The work function and density of states near the Fermi level of films with (110) faces

Calculations with LDA in CP2K 2026.2 supplied the work function and density of states near the Fermi level for the 14 films with (110) faces listed here. The atomic positions and cell shapes come from a prior relaxation at the PBEsol level.

```
crystal          crystal structure                    film  work function (eV)  DOS within 0.2 eV of the Fermi level (states/eV per atom)
TiSiGe(110)                   F222                   4.2 Å                 3.9                                                        0.5
Al2CoNi(110)                P4/mmm                   8.0 Å                 4.9                                                        0.6
ZrN(110)                 rock salt                   8.0 Å                 3.3                                                        0.5
AlNi(110)                CsCl type                  10.1 Å                 4.9                                                        0.5
ZrTi2N3(110)                I4/mmm                   6.5 Å                 3.1                                                        0.4
NiCuSe2S2(110)                P2/m                   5.8 Å                 5.1                                                        0.6
ZrTiN2(110)                 P4/mmm                   6.6 Å                 2.9                                                        0.4
Ti8Mn4C3O3(110)                  –  7 Å, Mn at the surface                 3.1                                                        0.8
Zr2Cu(110)                  I4/mmm                  11.3 Å                 4.2                                                        1.0
Al2Cu(110)            antifluorite                   6.1 Å                 4.6                                                        0.4
CrB4(110)                     Immm                   4.9 Å                 5.4                                                        0.5
ZrTiS2(110)                   P4mm                   7.4 Å                 3.5                                                        0.8
MnZn(110)                CsCl type                  10.4 Å                 4.7                                                        0.8
MoSiGe(110)                   I4mm                  11.5 Å                 4.6                                                        0.5
```

The work function ranges from 2.9 eV for ZrTiN2(110) to 5.4 eV for CrB4(110). No consistent connection between density of states near the Fermi level and work function can be read from these values. A mean work function of 3.1 eV is found for the 3 entries that contain nitrogen, compared with 4.4 eV for the rest.